On the maximum atomic spin moment and maximum gap near the Fermi level of point defects in crystals that contain oxygen

Listed below are the maximum atomic spin moment and maximum gap near the Fermi level of 12 point defects in crystals that contain oxygen, each of them calculated at the PBEsol level with VASP. The crystal structures used in these calculations had previously been relaxed with PBE.

| crystal | crystal structure | defect | max. spin moment of an atom (μB) | max. gap near the Fermi level (eV) |
|---|---|---|---|---|
| Si2GeO6 | C2 | 25% Al | 0.15 | 4.362 |
| Zr2SiGeO8 | I-4 | Zr vacancy (site 1 of 2), cell of 23 atoms | 0.50 | 3.382 |
| Ba2ZrSnO6 | Fm-3m | N-doped, cell of 40 atoms | 0.47 | 2.922 |
| YTaO4 | P2/c | 6.25% N | 0.42 | 2.647 |
| LiNbO3 | R3c | Nb-on-Li antisite, cell of 40 atoms | 0.77 | 2.426 |
| SrSb2O6 | P-31m | Sb vacancy, cell of 26 atoms | 0.58 | 2.034 |
| MgZnO2 | Pmn2_1 | Mg vacancy, +0.8% biaxial strain in the (001) plane, cell of 31 atoms | 0.30 | 1.878 |
| TiSiO4 | P2 | Ti vacancy (site 2 of 3), cell of 35 atoms | 0.40 | 1.765 |
| ZrHfSi2O8 | I-4 | P-doped, cell of 24 atoms | 0.29 | 1.346 |
| Li2NbBiO6 | R-3 | Sn-doped, cell of 40 atoms | 0.08 | 1.090 |
| GeSn3O8 | Cmmm | Sn vacancy (site 2 of 2), cell of 23 atoms | 0.47 | 0.922 |
| BiFeO3 | R3c | Fe vacancy, cell of 29 atoms | 3.73 | 0.367 |

In this table, the maximum gap near the Fermi level and the maximum atomic spin moment do not appear to be related in any clear way. Averaging the maximum gap near the Fermi level separately gives 2.889 eV for the 3 crystals that contain germanium and 1.831 eV for the rest of the table. Within this set, Si2GeO6 with 25% Al has the largest maximum gap near the Fermi level, at 4.362 eV, whereas the Fe vacancy in BiFeO3 has the smallest maximum gap near the Fermi level, at 0.367 eV.